We take 17 crystals that contain arsenic and compare their minimum direct gaps, calculated with SCAN using GPAW 26.7.0. The crystal structures were relaxed beforehand with PBE, a different method from the one used here. The mean atomic mass is not a calculated result. It follows directly from the formula.

```
crystal             mean atomic mass (u)  minimum direct gap (eV)
AlInSbAs (Pmm2)                    84.62                    0.227
AgHgAsS3 (Cc)                      79.93                    1.486
AlGaIn2As4 (P-42m)                 78.25                    0.335
AlGa2SbAs2 (I-4m2)                 73.01                    0.329
Ga2InAs2P (P3m1)                   72.51                    0.413
Ga3AlAs4 (Pm)                      66.98                    0.674
Cs2AgAsCl6 (Fm-3m)                 66.13                    2.560
GaAlAs2 (R3m)                      61.64                    0.967
GaAlAs2 (P-4m2)                    61.64                    1.199
Ga2AsP (C2/m)                      61.34                    0.931
Ga2AsP (R3m)                       61.34                    1.097
CaMgAsBr (Pmm2)                    54.80                    1.676
AlAs (zinc blende)                 50.95                    2.271
AlGa2AsP2 (P3m1)                   50.55                    1.465
Al3As2P (I-4m2)                    43.63                    2.166
Al3As2P (Imm2)                     43.63                    1.930
Al5GaAsP5 (Cm)                     36.20                    2.162
```

The largest minimum direct gap belongs to Cs2AgAsCl6, at 2.560 eV, and the smallest minimum direct gap to AlInSbAs, at 0.227 eV. A higher mean atomic mass usually comes with a smaller minimum direct gap here, with some exceptions.

The trend fails for Cs2AgAsCl6 and AlGa2AsP2. Cs2AgAsCl6 leads in mean atomic mass, 66.13 u to 50.55 u, and yet its minimum direct gap of 2.560 eV is larger than the 1.465 eV of AlGa2AsP2. A further case that does not fit is AgHgAsS3 against Ga2AsP (C2/m). Here AgHgAsS3 has the higher mean atomic mass, 79.93 u to 61.34 u, but its minimum direct gap is larger, 1.486 eV to 0.931 eV. Averaged over the 3 crystals that contain indium, the minimum direct gap is 0.325 eV, against 1.494 eV for the rest.